Calculations with PET-OMat-S, carried out in UPET, give the longitudinal speed of sound, shear modulus and transverse speed of sound of the 9 crystals that contain magnesium listed below.

| crystal | structure | longitudinal speed of sound (km/s) | shear modulus (GPa) | transverse speed of sound (km/s) |
|---|---|---|---|---|
| Mg2ZrVS6 | R3 | 5.80 | 27.20 | 2.921 |
| MgTi4CoO8 | F-43m | 7.24 | 60.14 | 3.738 |
| Ba2Mg3Hf2Co2 | P2/m | 3.31 | 19.77 | 1.808 |
| Mg2Cu2SnSb | P-4m2 | 4.38 | 32.70 | 2.390 |
| MgZnC2N4 | I2_12_12_1 | 5.93 | 18.73 | 2.725 |
| Mg2CdC3N6 | C2/m | 6.43 | 32.91 | 3.185 |
| MgSn3O4 | Amm2 | 4.15 | 25.40 | 2.143 |
| SrMgO2 | Pnma | 6.49 | 64.04 | 3.824 |
| LiMg7 | P-6m2 | 5.86 | 19.30 | 3.411 |

A tendency can be seen for the longitudinal speed of sound to be higher in crystals whose transverse speed of sound is higher. Against this trend, Mg2ZrVS6 has a higher transverse speed of sound than MgZnC2N4 (2.921 km/s and 2.725 km/s), but a longitudinal speed of sound that is lower, 5.80 km/s as opposed to 5.93 km/s. SrMgO2 has the highest transverse speed of sound in the table, 3.824 km/s, and Ba2Mg3Hf2Co2 the lowest transverse speed of sound, 1.808 km/s.